Point defects in crystals that contain silicon: calculated defect formation energy and density of states near the Fermi level

We calculated the defect formation energy and density of states near the Fermi level of 10 point defects in crystals that contain silicon with PBEsol, using GPAW, and the results are collected in the table.

```
crystal     crystal structure                                                                  defect  defect formation energy (eV)  DOS within 0.4 eV of the Fermi level (states/eV per atom)
Si7Sn                    P3m1                                            Sn vacancy, cell of 31 atoms                           2.5                                                       0.22
TiTaSiGe                 Pmm2                                     Ti-on-Ta antisite, cell of 32 atoms                          −0.6                                                       0.53
CoNiSi4                P4/mmm                                     Co-on-Ni antisite, cell of 24 atoms                          −0.2                                                       0.22
Nb2VSi6                  C222         V-on-Si antisite (next to 2 Nb, 5 Si and 3 V), cell of 36 atoms                           1.6                                                       0.41
Pt2SiGe                  Pmma             Si-on-Pt antisite (next to 2 Ge and 4 Si), cell of 32 atoms                           3.5                                                       0.32
Hf2MoSiC4                P3m1                                     Si-on-Mo antisite, cell of 32 atoms                           0.0                                                       0.29
MoSiGe                   I4mm                                            Ge vacancy, cell of 26 atoms                           2.8                                                       0.40
VCo4Ni3Si4                 Pm                       Si-on-Ni antisite (site 3 of 3), cell of 24 atoms                           0.4                                                       0.75
WSiC2                    P3m1                               C vacancy (next to 4 W), cell of 31 atoms                           0.0                                                       0.30
NiSi2                  I4/mmm  Ni vacancy, −0.75% biaxial strain in the (001) plane, cell of 23 atoms                           2.3                                                       0.28
```

We see no systematic link between the defect formation energy and the density of states near the Fermi level among these crystals. We treat the defects as neutral, with energies for atoms exchanged with the pure elements.